Table of elastic constant C12, elastic constant C13 and shear modulus: crystals of four elements

Here are the elastic constant C12, elastic constant C13 and shear modulus of 16 crystals of four elements. None of these values is taken from experiment: each comes from my own PET-OMat-S calculation in UPET.

```
crystal	C12 (GPa)	C13 (GPa)	shear modulus (GPa)
InTlCu2S4 (I-4)	49.72	50	23.52
TiTaNb5N7 (I4mm)	308.74	143	112.79
Li5MoP2N (P4/mmm)	59.39	19	57.95
NiCuAg4Sn2 (P-4m2)	57.68	83	17.49
Mn2CoRhGe2 (P-6m2)	157.73	73	42.10
MnFeCoNi9 (P4mm)	137.85	139	92.59
Mg6Zn2PN (P4/mmm)	23.64	24	24.80
Al6Co2RhIr3 (P-3m1)	142.45	122	87.22
Mn2NiAuPb2 (R3m)	65.01	60	19.28
Mn3Ru3AsP2 (P-6)	124.89	125	76.02
LaFeBiO (P4/nmm)	74.18	57	20.85
BaSrTa2O6 (P4/mmm)	99.16	93	74.27
Hf4BS2N (P-3m1)	90.98	93	105.18
AlGaCu2Te4 (I-4)	39.18	39	22.67
Co3Sn2SeS (R3m)	61.54	59	55.96
Ti4AlGeC2 (P-6m2)	82.09	63	109.29
```

In most cases, the crystal with the higher elastic constant C13 also has the higher elastic constant C12. Not every pair follows this. For NiCuAg4Sn2 the elastic constant C13 is 83 GPa and for LaFeBiO it is 57 GPa, so NiCuAg4Sn2 has the higher elastic constant C13, yet the elastic constant C12 of NiCuAg4Sn2, 57.68 GPa, is lower than that of LaFeBiO, 74.18 GPa. The elastic constant C13 is highest for TiTaNb5N7, with 143 GPa, and lowest for Li5MoP2N, with 19 GPa.